Calculations with PBEsol (shifted to the HSE06 gap) in VASP give the median optical transition energy, onset of strong absorption, extinction coefficient at 193 nm and reflectance at 589 nm shown here. The set holds 8 crystals of three elements.

| crystal | structure | median optical transition energy (eV) | onset of absorption above 10 per μm (eV) | extinction coefficient at 193 nm | reflectance at 589 nm (%) |
|---|---|---|---|---|---|
| LaGaO3 | cubic perovskite | 9.56 | 5.6 | 0.8 | 14.01 |
| LaLuO3 | Pnma | 10.75 | 6.8 | 0.0 | 11.89 |
| CuInS2 | I-42d | 5.25 | 1.4 | 1.8 | 26.74 |
| KHS | Pmc2_1 | 9.23 | 6.0 | 0.3 | 5.18 |
| ZrW2O8 | C2/m | 8.38 | 4.9 | 1.2 | 11.48 |
| ZrMo2O8 | C2/m | 7.75 | 4.5 | 1.1 | 13.11 |
| LuYO3 | Pnma | 10.54 | 7.0 | 0.0 | 11.62 |
| NaHS | Pmc2_1 | 8.72 | 5.6 | 0.3 | 6.55 |

The highest onset of strong absorption belongs to LuYO3 (7.0 eV). The lowest onset of strong absorption belongs to CuInS2 (1.4 eV). As a rule, a higher onset of strong absorption goes with a lower extinction coefficient at 193 nm. Some crystals may not follow it. One exception is ZrW2O8 compared with ZrMo2O8. The onset of strong absorption of ZrW2O8 is higher (4.9 eV against 4.5 eV). Its extinction coefficient at 193 nm, 1.2, is still higher than the 1.1 of ZrMo2O8.